## Calculated electron affinity and band gap of films with (001) faces

Listed here are 8 films with (001) faces with their electron affinity and band gap. The values come from calculations with PW91, run in GPAW 26.7.0. Relaxed structures served as input, obtained beforehand with PBEsol.

\begin{tabular}{lrrrr}
\hline
crystal & crystal structure & film & electron affinity (eV) & band gap (eV) \\
\hline
Si(001) & diamond & 10.9 Å, H-capped & 3.870 & 1.196 \\
ZnO(001) & rock salt & 10.7 Å & 4.290 & 0.853 \\
ZnP2(001) & P4\_12\_12 & 13.8 Å & 3.568 & 1.475 \\
SiO2(001) & P4\_32\_12 & 4.6 Å & 4.455 & 1.829 \\
Li2HIO(001) & Pnma & 13.0 Å & 2.014 & 3.839 \\
PbTe(001) & rock salt & 9.7 Å & 3.551 & 0.839 \\
PbSe(001) & rock salt & 18.3 Å & 3.725 & 0.702 \\
ZrTiO4(001) & P2/c & 12.7 Å & 3.862 & 2.270 \\
\hline
\end{tabular}

In this set, the electron affinity does not follow the band gap in any recognizable way. Between Li2HIO(001), at 2.014 eV, and SiO2(001), at 4.455 eV, lie all other electron affinities of the table.